**Comparison of ionisation energy and minimum direct gap across films that contain gallium**

The values of ionisation energy and minimum direct gap shown here for 17 films that contain gallium come from WC calculations carried out in SIESTA. The crystal structures were relaxed beforehand with PBE.

| crystal | crystal structure | film | ionisation energy (eV) | minimum direct gap (eV) |
|---|---|---|---|---|
| Ga3AlN4(010) | Cm | 8.0 Å | 5.74 | 1.9 |
| Al2Ga2AsP3(010) | Cm | 3.9 Å | 5.65 | 2.1 |
| Ga4InAs5(100) | Imm2 | 4.1 Å | 5.18 | 1.7 |
| SrGa2H2(11-20) | P-3m1 | 4.4 Å | 3.33 | 0.4 |
| AlGa2P3(11-20) | P3m1 | 3.9 Å | 5.62 | 2.1 |
| Ga5Sb4As(100) | Imm2 | 6.5 Å | 4.64 | 0.4 |
| Al2Ga3P5(11-20) | R3m | 7.8 Å | 5.38 | 1.6 |
| GaInO3(0001) | R-3 | 14.3 Å | 6.15 | 1.5 |
| Ga2InAs3(11-20) | P3m1 | 4.2 Å | 5.18 | 1.8 |
| AlGaInP3(010) | Cm | 4.0 Å | 5.56 | 2.1 |
| GaAlAs2(11-20) | R3m | 12.2 Å | 5.08 | 1.2 |
| Ga2AsP(11-20) | R3m | 8.0 Å | 5.13 | 1.6 |
| AlGa2N3(11-20) | P3m1 | 8.0 Å | 5.55 | 1.7 |
| GaIn4Bi5(100) | I-4m2 | 4.8 Å | 4.32 | 0.6 |
| GaAlP2(11-20) | R3m | 5.8 Å | 5.42 | 0.5 |
| GaBP2(11-20) | P3m1 | 8.8 Å | 4.94 | 1.1 |
| AlGaO3(0001) | R-3 | 13.4 Å | 6.62 | 3.5 |

AlGaO3(0001) has the highest ionisation energy in the table, at 6.62 eV, while SrGa2H2(11-20) has the lowest ionisation energy, at 3.33 eV. The minimum direct gap and the ionisation energy go roughly together in this table, in that a larger minimum direct gap usually comes with a higher ionisation energy. Comparing Ga2InAs3(11-20) and GaInO3(0001) shows an exception. The minimum direct gap is larger for Ga2InAs3(11-20) (1.8 eV) than for GaInO3(0001) (1.5 eV). The ionisation energy, however, is lower for Ga2InAs3(11-20) (5.18 eV) than for GaInO3(0001) (6.15 eV). Averaged over the 9 entries that contain aluminium, the ionisation energy comes to 5.62 eV, against 4.86 eV for the remaining crystals.